# Effective electron mass and band gap for crystals that contain magnesium

Calculated values (LDA, SIESTA) of the effective electron mass and band gap are tabulated for 12 crystals that contain magnesium. The crystal structures had been relaxed beforehand with PBEsol. Values of mean atomic mass follow directly from the chemical formula. With LDA, calculated band gaps usually come out smaller than measured values.

```json
[
  {"crystal": "Mg4ZnO5", "structure": "Immm", "electron mass (mₑ)": 0.33, "band gap (eV)": 3.344, "mean atomic mass (u)": 24},
  {"crystal": "MgZnSi2N4", "structure": "Pc", "electron mass (mₑ)": 0.35, "band gap (eV)": 3.723, "mean atomic mass (u)": 25},
  {"crystal": "MgZnSiO4", "structure": "I2_12_12_1", "electron mass (mₑ)": 0.37, "band gap (eV)": 3.468, "mean atomic mass (u)": 26},
  {"crystal": "MgAlGaO4", "structure": "Imma", "electron mass (mₑ)": 0.33, "band gap (eV)": 3.896, "mean atomic mass (u)": 26},
  {"crystal": "Mg4Zn3O7", "structure": "Cm", "electron mass (mₑ)": 0.28, "band gap (eV)": 2.641, "mean atomic mass (u)": 29},
  {"crystal": "MgScGaO4", "structure": "Imma", "electron mass (mₑ)": 0.34, "band gap (eV)": 3.264, "mean atomic mass (u)": 29},
  {"crystal": "Mg3ZnGe4O12", "structure": "C2", "electron mass (mₑ)": 0.33, "band gap (eV)": 2.304, "mean atomic mass (u)": 31},
  {"crystal": "MgGaInO4", "structure": "Imma", "electron mass (mₑ)": 0.26, "band gap (eV)": 2.168, "mean atomic mass (u)": 39},
  {"crystal": "Mg2ZrHfO6", "structure": "P4/mmm", "electron mass (mₑ)": 0.24, "band gap (eV)": 0.707, "mean atomic mass (u)": 41},
  {"crystal": "MgZnIn4O8", "structure": "F-43m", "electron mass (mₑ)": 0.20, "band gap (eV)": 1.557, "mean atomic mass (u)": 48},
  {"crystal": "Mg3Zn3CdHg5S12", "structure": "P31m", "electron mass (mₑ)": 0.11, "band gap (eV)": 0.825, "mean atomic mass (u)": 74},
  {"crystal": "MgZn3Te4", "structure": "P6_3mc", "electron mass (mₑ)": 0.11, "band gap (eV)": 1.460, "mean atomic mass (u)": 91}
]
```

Mean effective electron mass: 0.30 mₑ for the 9 crystals that contain oxygen, 0.19 mₑ for all others. Crystals with a larger effective electron mass mostly have a lower mean atomic mass. An exception is MgZnSiO4: its effective electron mass is larger than that of Mg4ZnO5 (0.37 mₑ against 0.33 mₑ), yet its mean atomic mass is higher (26 u against 24 u).